## Distance to the site's neighbours and maximum gap near the Fermi level across point defects in crystals that contain germanium

We run HSE06 calculations in the unnamed code on 9 point defects in crystals that contain germanium and collect their distance to the site's neighbours and maximum gap near the Fermi level in the table below.

| crystal | crystal structure | defect | mean distance to neighbours (Å) | max. gap near the Fermi level (eV) |
|---|---|---|---|---|
| BaGeB2O6 | R-3 | 12.5% Al | 1.754 | 5.9 |
| Ge3N4 | P6_3/m | Fe-doped, cell of 42 atoms | 1.858 | 1.7 |
| CaTiGeO5 | C2/c | Cl-doped, cell of 32 atoms | 2.176 | 2.9 |
| InGeTe3 | – | 16.7% P, sheet | 2.275 | 1.1 |
| Ag2HgGeTe3S | Cm | As-doped, cell of 32 atoms | 2.512 | 0.2 |
| MgGeO3 | R-3 | 16.7% S | 2.519 | 4.5 |
| Sr2GeO4 | Ama2 | Ba-doped, cell of 28 atoms | 2.537 | 5.0 |
| GeS2 | I-42d | 5% Te | 2.544 | 3.0 |
| CuAgHgGeTe4 | I-4 | In-doped, cell of 32 atoms | 2.783 | 0.3 |

Knowing the maximum gap near the Fermi level of a crystal here tells us little about its distance to the site's neighbours.